Using r2SCAN0 in VASP, the band gaps were calculated for 13 crystals that contain hafnium, and these values make up the table below. The crystal structures used here had already been relaxed with r2SCAN before these calculations were carried out. The mean atomic mass in the table is not a result of the calculations, since it follows directly from the chemical formula.

| crystal | mean atomic mass (u) | band gap (eV) |
|---|---|---|
| ZrHfTi2O8 (P2) | 41 | 5.85 |
| ZrHfTiGeO8 (Pm) | 43 | 6.25 |
| BaHfAl2O6 (P4/mmm) | 47 | 4.47 |
| BaSc2HfO6 (P4/mmm) | 50 | 3.72 |
| Sc2Hf2O7 (Fd-3m) | 51 | 4.93 |
| KScHf2O6 (Amm2) | 54 | 6.27 |
| ZrHf2GeO8 (Pmm2) | 54 | 6.59 |
| Hf2GeSnO8 (Pmmm) | 56 | 4.85 |
| Hf2GeSnO8 (Immm) | 56 | 4.91 |
| HfSiC2 (P3m1) | 58 | 2.83 |
| Ba2HfTiO6 (P4/mmm) | 60 | 4.91 |
| La2Hf2O7 (Fd-3m) | 68 | 7.22 |
| HfCu2HgSeS3 (Cm) | 85 | 2.33 |

The band gap ranges from 2.33 eV for HfCu2HgSeS3, which has the smallest band gap, up to 7.22 eV for La2Hf2O7, which has the largest band gap. The mean atomic mass does not follow the band gap in any obvious pattern across this set of crystals. Among the 3 crystals that contain zirconium, the band gap averages 6.23 eV, whereas the other crystals average 4.64 eV.